# A comparison of formation energy and mean nearest-neighbour distance for crystals that contain niobium

The 8 crystals that contain niobium in the table below are compared by their formation energy and mean nearest-neighbour distance, which were computed with SIESTA at the WC level. The mean atomic mass is included for comparison, and it is obtained from the chemical formula rather than from the calculations.

| crystal | mean atomic mass (u) | formation energy (eV/atom) | mean nearest-neighbour distance (Å) |
|---|---|---|---|
| RbLiNb2O6 (R3) | 37.42 | −2.64 | 2.02 |
| Ta2NbC3 (Ima2) | 81.81 | −0.16 | 2.15 |
| Ta2NbC3 (P-3m1) | 81.81 | −0.72 | 2.22 |
| Ta2NbP3 (Ima2) | 91.29 | −0.44 | 2.42 |
| Zr2HfNbO8 (Cm) | 48.49 | −3.31 | 2.05 |
| Zr2Nb2VN5 (R3m) | 48.92 | −1.67 | 2.19 |
| HfNb2N3 (P2/m) | 67.72 | −1.64 | 2.20 |
| ZrNb7N8 (P2/m) | 53.35 | −1.48 | 2.18 |

There is a tendency in the table for a higher formation energy to go together with a higher mean atomic mass, even if not every crystal fits it. One exception can be seen when comparing RbLiNb2O6 with Zr2HfNbO8. Although RbLiNb2O6 has the higher formation energy (−2.64 eV/atom against −3.31 eV/atom), its mean atomic mass of 37.42 u is lower than that of Zr2HfNbO8, which is 48.49 u. Calculations like these do not establish whether all of the crystals can be made in practice, and some of them exist only on paper.